Using WC in SIESTA 5.4.2, I worked out the maximum gap near the Fermi level and maximum atomic spin moment for 9 point defects in crystals that contain tantalum, and these calculated values make up the table below. The geometries come from an earlier relaxation with r2SCAN.

| crystal | crystal structure | defect | max. gap near the Fermi level (eV) | max. spin moment of an atom (μB) |
|---|---|---|---|---|
| Ba3SrTa2O9 | P6_3/m | N-doped, cell of 30 atoms | 2.394 | 0.66 |
| Cs3TaO8 | I-42m | N-doped, cell of 24 atoms | 1.374 | 0.65 |
| ScTaO4 | Pc | 12.5% N | 1.406 | 0.61 |
| TaNbV2O10 | Pm | 5% N | 0.805 | 0.60 |
| YTaO4 | C2/c | Ba-doped, cell of 24 atoms | 3.446 | 0.42 |
| YScTa2O8 | P2 | 12.5% F | 2.997 | 0.28 |
| Ta2O5 | Cmmm | Pd-doped, cell of 28 atoms | 0.727 | 0.24 |
| Sc2TaNbO8 | P2 | Cd-doped, cell of 24 atoms | 3.520 | 0.14 |
| K2TaNbO6 | Amm2 | O vacancy (site 3 of 5), cell of 29 atoms | 1.871 | 0.00 |

The maximum gap near the Fermi level is largest for Cd-doped Sc2TaNbO8, at 3.520 eV, and smallest for Pd-doped Ta2O5, at 0.727 eV. In this table there is no clear relationship between the maximum gap near the Fermi level and the maximum atomic spin moment.